## Calculated lattice parameter b, mean nearest-neighbour distance and band gap of crystals of space group Pmm2

This table collects our SCAN results for the lattice parameter b, mean nearest-neighbour distance and band gap of 12 crystals of space group Pmm2. We run all calculations in GPAW 26.7.0.

```
crystal      b (Å)  mean nearest-neighbour distance (Å)  band gap (eV)
GaBAsP       3.597                                 2.15           0.40
CsGaSeO      4.014                                 2.30           0.00
CoNiSiGe     3.370                                 2.34           0.00
AlGaAsP      3.940                                 2.40           1.56
AlGa5As4P2   3.967                                 2.42           1.44
Al3BSb2As2   4.006                                 2.42           0.19
AlInAsP      4.088                                 2.45           1.45
GaInAsP      4.084                                 2.46           0.63
Al3InSb2As2  4.257                                 2.56           0.70
ScAgTeS      4.779                                 2.56           0.22
YAgTeS       5.109                                 2.67           0.42
ScGa2Mo      4.484                                 2.76           0.00
```

The mean nearest-neighbour distance ranges from 2.15 Å for GaBAsP to 2.76 Å for ScGa2Mo. In most cases, a larger lattice parameter b goes with a larger mean nearest-neighbour distance. CsGaSeO and AlGaAsP go against this tendency. The lattice parameter b of CsGaSeO is larger (4.014 Å against 3.940 Å), yet its mean nearest-neighbour distance is smaller (2.30 Å against 2.40 Å).